For 12 beryllium vacancies, the outward shift of the neighbours and defect formation energy were calculated with PBEsol using VASP. The results are collected in the following table.

| crystal | crystal structure | defect | mean outward shift of neighbours (Å) | defect formation energy (eV) |
|---|---|---|---|---|
| Be2AlGaIr4 | R-3m | Be vacancy, cell of 31 atoms | -0.002 | 2.911 |
| BeGeAs2 | P3m1 | Be vacancy, cell of 35 atoms | -0.076 | 1.847 |
| Zn3BeO4 | I-42m | Be vacancy, cell of 31 atoms | 0.239 | 8.437 |
| Be3Cd3SeS5 | P3m1 | Be vacancy (site 3 of 3), cell of 35 atoms | 0.293 | 3.865 |
| BeAu | P2_13 | Be vacancy, cell of 31 atoms | -0.012 | 0.939 |
| TiVBe4 | F-43m | Be vacancy, cell of 23 atoms | 0.025 | 2.360 |
| BeSe | wurtzite | Be vacancy, −3% biaxial strain in the (0001) plane, cell of 35 atoms | -0.065 | 1.565 |
| Be4NiSi | F-43m | Be vacancy, cell of 23 atoms | -0.058 | 0.148 |
| HfBe2 | P6/mmm | Be vacancy, cell of 35 atoms | 0.104 | 1.470 |
| Be5SO4 | R3m | Be vacancy (site 4 of 5), cell of 39 atoms | 0.136 | 3.017 |
| BeO | wurtzite | Be vacancy, cell of 35 atoms | 0.168 | 8.829 |
| BeCdSn2As4 | I-42m | Be vacancy, cell of 31 atoms | -0.230 | 1.752 |

No crystal in the table exceeds the outward shift of the neighbours of the Be vacancy in Be3Cd3SeS5, which is 0.293 Å, and none falls below that of the Be vacancy in BeCdSn2As4, which is -0.230 Å. As a rule, the crystals whose outward shift of the neighbours is larger are also those whose defect formation energy is higher. The tendency is not without exceptions. The tendency does not hold for the Be vacancy in BeAu and the Be vacancy in BeGeAs2: with -0.012 Å the outward shift of the neighbours of the Be vacancy in BeAu is larger than the -0.076 Å of the Be vacancy in BeGeAs2, while the defect formation energy of the Be vacancy in BeAu, 0.939 eV, is lower than that of the Be vacancy in BeGeAs2, 1.847 eV. Among the crystals in the table, 3 contain oxygen. Their mean outward shift of the neighbours is 0.181 Å, while that of the rest is -0.002 Å. Energies are reported for neutral defects, taking the pure elements as the reservoirs for exchanged atoms.